The table below lists the mean nearest-neighbour distance and shear modulus of 13 crystals that contain antimony, all calculated with PBEsol in GPAW 26.7.0.

\begin{tabular}{lrr}
\hline
crystal & mean nearest-neighbour distance (Å) & shear modulus (GPa) \\
\hline
Be2SiSnSb2As2 (P1) & 2.36 & 41.29 \\
AlGaSbAs (P3m1) & 2.52 & 34.03 \\
AlIn2Sb3 (I-4m2) & 2.74 & 23.71 \\
B3BiSbAs (P3m1) & 2.17 & 85.38 \\
Ga3SbS4 (I4/mmm) & 2.64 & 24.95 \\
GaIn3Sb2As2 (Cm) & 2.60 & 25.22 \\
AlSb (NiAs type) & 2.84 & 21.30 \\
AlGa2Sb3 (P3m1) & 2.65 & 30.56 \\
Ga2InSbAs2 (I-4m2) & 2.55 & 31.68 \\
Ag3Sb (Cu3Au type) & 2.97 & 25.69 \\
Al4SbAs2P (Pm) & 2.45 & 37.26 \\
Al4SbAs3 (P-43m) & 2.50 & 36.12 \\
Al2SbAs (R3m) & 2.52 & 33.12 \\
\hline
\end{tabular}

No crystal in the table exceeds the shear modulus of B3BiSbAs, which is 85.38 GPa, and none falls below that of AlSb, which is 21.30 GPa. As a general tendency, where the mean nearest-neighbour distance is larger, the shear modulus is lower. Compare AlGa2Sb3 with GaIn3Sb2As2. The mean nearest-neighbour distance of AlGa2Sb3 is larger (2.65 Å against 2.60 Å), while its shear modulus is higher (30.56 GPa against 25.22 GPa). Likewise, Ag3Sb has a larger mean nearest-neighbour distance than AlIn2Sb3 (2.97 Å and 2.74 Å respectively), while its shear modulus is higher (25.69 GPa and 23.71 GPa). Averaged over the 8 crystals that contain arsenic, the shear modulus comes to 40.51 GPa, compared with 25.24 GPa for the rest.